## Calculated Young's modulus and Debye temperature of crystals that contain niobium

For 19 crystals that contain niobium, the table lists Young's modulus and Debye temperature as calculated at the MACE-MPA-0 level in MACE.

```
crystal            Young's modulus (GPa)  elastic Debye temperature (K)
ZrTaNb5N7 (Cm)                     208.1                          439.2
Ba2LaNbO6 (C2/m)                   115.8                          351.4
Hf4NbAlC6 (C2)                     391.9                          561.0
ZrNbO4 (Pmc2_1)                    155.9                          466.1
Ta2Nb3N5 (Cm)                      454.6                          600.9
NbAl5Co4 (P4/mmm)                  260.8                          583.8
NbCrN2 (P3m1)                      156.4                          450.5
TaNb3O8 (Pmmm)                     195.2                          478.0
ZrHf2NbO8 (C222)                   117.8                          356.2
Ba2NbFeO6 (Fm-3m)                  176.4                          457.6
TaNbCS (Imm2)                      234.2                          425.0
Ta3Nb5 (Pmmm)                       61.5                          175.7
BaNb2PbO6 (P4mm)                   154.7                          387.9
TaNbAsP (P3m1)                     269.7                          434.7
Ti2TaNbO8 (Immm)                   206.6                          533.4
TaNbCr2O8 (C222)                   169.0                          483.8
Li2TaNbO6 (Pmm2)                   135.4                          464.1
Mg7Nb (Fm-3m)                       57.2                          351.4
NbV4N5 (R-3m)                      263.7                          612.9
```

Ta2Nb3N5 has the highest Young's modulus in the table, at 454.6 GPa, and Mg7Nb the lowest, at 57.2 GPa. Where the Young's modulus is higher, the Debye temperature tends to be higher too. TaNbAsP and TaNbCr2O8 go against this: TaNbAsP has the higher Young's modulus of the two (269.7 GPa against 169.0 GPa), yet its Debye temperature is lower (434.7 K against 483.8 K). The 4 crystals that contain nitrogen have a mean Young's modulus of 270.7 GPa, against 180.1 GPa for the others.